Table of densities for crystals of two elements

We consider 10 crystals of two elements. Their densities were calculated with SevenNet 0.13.0 at the SevenNet-0 level and are listed below. The mean atomic mass is not a result of the calculations. It follows directly from the chemical formula.

```json
[
  {"crystal": "IrRu", "structure": "R-3m", "density (g/cm³)": 17.073, "mean atomic mass (u)": 146.6},
  {"crystal": "YPt5", "structure": "P6/mmm", "density (g/cm³)": 15.883, "mean atomic mass (u)": 177.4},
  {"crystal": "RhRu", "structure": "CsCl type", "density (g/cm³)": 12.065, "mean atomic mass (u)": 102.0},
  {"crystal": "Co3Ru", "structure": "P-6m2", "density (g/cm³)": 9.684, "mean atomic mass (u)": 69.5},
  {"crystal": "ZrAs", "structure": "rock salt", "density (g/cm³)": 6.702, "mean atomic mass (u)": 83.1},
  {"crystal": "MnGa4", "structure": "Im-3m", "density (g/cm³)": 6.299, "mean atomic mass (u)": 66.8},
  {"crystal": "LaP", "structure": "rock salt", "density (g/cm³)": 5.102, "mean atomic mass (u)": 84.9},
  {"crystal": "AlGa", "structure": "R-3m", "density (g/cm³)": 4.613, "mean atomic mass (u)": 48.4},
  {"crystal": "V2O5", "structure": "C2/c", "density (g/cm³)": 4.020, "mean atomic mass (u)": 26.0},
  {"crystal": "Si9C", "structure": "Cm", "density (g/cm³)": 2.447, "mean atomic mass (u)": 26.5}
]
```

A tendency can be seen in the table: a higher mean atomic mass mostly comes with a higher density. An exception is LaP. Its mean atomic mass of 84.9 u exceeds the 69.5 u of Co3Ru, but its density, 5.102 g/cm³, is lower than that of Co3Ru, 9.684 g/cm³. LaP has heavier atoms than Co3Ru, yet it is less dense. The reason is that each atom occupies more volume, at 27.643 Å³ against 11.912 Å³. A mean density of 12.941 g/cm³ is found for the 3 crystals that contain ruthenium, compared with 6.438 g/cm³ for the rest.